Barium-doped crystals that contain oxygen: distance to the site's neighbours and change in volume per atom

Calculated distance to the site's neighbours and change in volume per atom of 17 barium-doped crystals that contain oxygen. Method PET-OMat-S, program UPET.

```
crystal,crystal structure,defect,mean distance to neighbours (Å),change in volume (%)
MgO2,Pa-3,"Ba-doped, cell of 48 atoms",2.5713,4.8
Sr2GeO4,Ama2,"Ba-doped, cell of 28 atoms",2.5918,2.0
La5YO9,P3m1,"Ba-doped, cell of 45 atoms",2.5936,1.7
La2AlGaO6,R-3,"Ba-doped, cell of 30 atoms",2.6389,1.5
La2TiZnO6,R-3,"Ba-doped, cell of 30 atoms",2.6473,1.6
NaLiNb2O6,R3,"Ba-doped, cell of 40 atoms",2.6665,5.6
ZrFe2PbO6,R3,"Ba-doped, cell of 40 atoms",2.6863,0.8
SrO,rock salt,"Ba-doped, cell of 32 atoms",2.6978,1.7
LaYO3,P-3m1,"Ba-doped, cell of 30 atoms",2.7321,4.2
K2Ge2Pb2O7,P-3,"Ba-doped, cell of 39 atoms",2.7829,-1.0
CsO2,I4/mmm,"Ba-doped, cell of 24 atoms",2.8461,-4.9
SrHfO3,I4/mcm,"Ba-doped, cell of 40 atoms",2.8463,0.9
Sr3HfTi2O9,P4/mmm,"Ba-doped, cell of 30 atoms",2.8553,1.1
CsRbSb2O6,Fm-3m,"Ba-doped, cell of 40 atoms",2.8734,1.3
Sr2TiNbO6,I4/m,"Ba-doped, cell of 30 atoms",2.8757,1.3
Rb2Sn2O3,R-3m,"Ba-doped, cell of 28 atoms",2.9316,-1.3
Rb2Hf2O5,P4/mmm,"Ba-doped, cell of 36 atoms",3.2115,0.6
```

On the whole, the larger the change in volume per atom, the smaller the distance to the site's neighbours. Against the trend, Ba-doped LaYO3 has a larger change in volume per atom than Ba-doped La2AlGaO6, 4.2 % against 1.5 %, while its distance to the site's neighbours of 2.7321 Å is larger than the 2.6389 Å of Ba-doped La2AlGaO6. A further exception: although the change in volume per atom of Ba-doped Sr2TiNbO6 (1.3 %) is larger than that of Ba-doped K2Ge2Pb2O7 (−1.0 %), the distance to the site's neighbours of Ba-doped Sr2TiNbO6 (2.8757 Å) is larger than that of Ba-doped K2Ge2Pb2O7 (2.7829 Å). Ba-doped NaLiNb2O6 tops the table in change in volume per atom with 5.6 %, and Ba-doped CsO2 comes last with −4.9 %.